We look at 9 crystals of space group Fm-3m that contain oxygen in this table. The density and lattice parameter a were calculated with PET-MAD-S 1.6, using UPET. The mean atomic mass is not a calculated result. It follows from the formula.

| crystal | density (g/cm³) | a (Å) | mean atomic mass (u) |
|---|---|---|---|
| TaPb2BiO6 | 9.7 | 8.50 | 90.03 |
| TaPb2SbO6 | 9.2 | 8.38 | 81.31 |
| TaPb2AsO6 | 9.3 | 8.18 | 76.63 |
| Na6BrClO2 | 2.6 | 9.00 | 28.53 |
| BaSrHf2O6 | 7.9 | 8.29 | 67.79 |
| MgZn7O8 | 6.6 | 8.52 | 38.12 |
| Sr2TaAlO6 | 6.7 | 7.79 | 47.92 |
| Ba2ZrHfO6 | 7.2 | 8.38 | 64.04 |
| Ca3WO6 | 4.9 | 8.16 | 40.01 |

Sort the crystals by the mean atomic mass, and the lattice parameter a shows no clear pattern. Na6BrClO2 has the largest lattice parameter a in the table, at 9.00 Å. Sr2TaAlO6 has the smallest lattice parameter a, at 7.79 Å. Here is a group series: TaPb2AsO6 8.18 Å, TaPb2SbO6 8.38 Å, TaPb2BiO6 8.50 Å. Only one element is swapped, each time for the next one down. The lattice parameter a increases at each step. One caution: whether all of these crystals can actually be made is not something these calculations show. Some exist only on paper.